### Films that contain germanium: minimum direct gap, mean nearest-neighbour distance and electron affinity

We calculated minimum direct gap, mean nearest-neighbour distance and electron affinity for 8 films that contain germanium. The method was PBE. The program was VASP. The results are listed below.

| crystal | crystal structure | film | minimum direct gap (eV) | mean nearest-neighbour distance (Å) | electron affinity (eV) |
|---|---|---|---|---|---|
| SiGeO4(010) | P2_1/c | 8.7 Å | 2.792 | 1.777 | 5.60 |
| MgGeO3(001) | C2/m | 5.9 Å | 2.450 | 1.906 | 4.45 |
| Sc2GeTe3Se(010) | Imm2 | 8.8 Å | 0.788 | 2.724 | 4.08 |
| GeTe(11-20) | – | 13 Å, Ge at the surface | 0.759 | 2.809 | 4.10 |
| Mg2Ge(111) | antifluorite | 14.8 Å | 0.743 | 2.746 | 2.85 |
| Sc2GeTe2Se2(100) | Imm2 | 8.5 Å | 0.637 | 2.681 | 4.08 |
| ZrGeTe4(110) | Cmc2_1 | 7.7 Å | 0.433 | 2.737 | 4.30 |
| Ge2SnTe3(11-20) | – | 13 Å, Sn at the surface | 0.272 | 2.880 | 3.90 |

Where the mean nearest-neighbour distance is larger, the minimum direct gap is usually smaller. Compare GeTe(11-20) with Sc2GeTe2Se2(100). The mean nearest-neighbour distance of GeTe(11-20), 2.809 Å, is larger than the 2.681 Å of Sc2GeTe2Se2(100). The minimum direct gap of GeTe(11-20), 0.759 eV, is larger than the 0.637 eV of Sc2GeTe2Se2(100). This goes against the tendency. The mean nearest-neighbour distance ranges from 1.777 Å for SiGeO4(010) to 2.880 Å for Ge2SnTe3(11-20).